The formation energy and density of states near the Fermi level given here for 11 crystals that contain zirconium are computed values. They come from PBEsol calculations carried out with Quantum ESPRESSO.

| crystal | formation energy (eV/atom) | DOS within 0.2 eV of the Fermi level (states/eV per atom) |
|---|---|---|
| ZrAlC2 (P4/mmm) | −0.02 | 0.59 |
| ZrTe (rock salt) | −0.56 | 0.98 |
| ZrCu2P2 (P-3m1) | −0.73 | 0.14 |
| Zr2Hf3C5 (Immm) | −0.98 | 0.14 |
| ZrHf4C5 (R-3m) | −1.01 | 0.14 |
| ZrHfSe4 (R-3m) | −1.06 | 0.35 |
| Ba2ZrTiTe6 (P-3m1) | −1.13 | 0.46 |
| ZrHf2CN2 (I4mm) | −1.69 | 0.24 |
| ZrHfTi2N4 (P4mm) | −1.91 | 0.38 |
| ZrHfN2 (P4/mmm) | −1.96 | 0.31 |
| Ba2ZrRuO6 (Fm-3m) | −2.64 | 0.25 |

No clear trend links the formation energy to the density of states near the Fermi level here. Averaged over the 3 crystals that contain nitrogen, the formation energy is −1.85 eV/atom. Averaged over the rest, it is −1.02 eV/atom.